### Crystals that contain lutetium and their calculated mean nearest-neighbour distance, maximum zone-centre phonon frequency without LO shift and minimum optical phonon frequency

For 10 crystals that contain lutetium, the mean nearest-neighbour distance, maximum zone-centre phonon frequency without LO shift and minimum optical phonon frequency listed in the table are results of calculations carried out with the unnamed code at the HSE06 level. Unlike the other entries, the mean atomic mass is taken from the formula rather than from the calculations.

| crystal | structure | mean atomic mass (u) | mean nearest-neighbour distance (Å) | max. phonon at Γ, no LO shift (cm⁻¹) | min. optical phonon at Γ (cm⁻¹) |
|---|---|---|---|---|---|
| Lu2TaN3O | Immm | 84 | 2.04 | 807 | −266.65 |
| LuGaO3 | R-3c | 59 | 2.00 | 735 | −141.80 |
| LuScTa2O8 | I-4m2 | 59 | 1.89 | 975 | −38.23 |
| Lu2BiAs | P4/nmm | 158 | 2.79 | 220 | −32.26 |
| LuScNb2O8 | I-4m2 | 44 | 1.89 | 954 | −29.93 |
| LaLuS3 | Pnma | 82 | 2.69 | 348 | 32.65 |
| LuWO4 | Cmmm | 70 | 1.98 | 829 | 51.78 |
| LaLuO3 | Pnma | 72 | 2.24 | 631 | 74.48 |
| LuSiO | R-3m | 73 | 2.26 | 475 | 95.51 |
| LuScAs2O8 | I-4m2 | 41 | 1.77 | 932 | 103.62 |

The data suggest that the mean nearest-neighbour distance is generally smaller in crystals whose maximum zone-centre phonon frequency without LO shift is higher. A counterexample is provided by LuScTa2O8, whose maximum zone-centre phonon frequency without LO shift is higher than that of LuScAs2O8 (975 cm⁻¹ against 932 cm⁻¹) while its mean nearest-neighbour distance is larger (1.89 Å against 1.77 Å).

Averaged over the 3 crystals that contain scandium, the maximum zone-centre phonon frequency without LO shift is 954 cm⁻¹, while the other crystals average 578 cm⁻¹. Of the crystals in the table, LuScTa2O8 has the highest maximum zone-centre phonon frequency without LO shift, at 975 cm⁻¹, while Lu2BiAs has the lowest, at 220 cm⁻¹.

In the table of phonon frequencies, negative values denote imaginary frequencies, and their presence indicates that the structure is not stable in this form.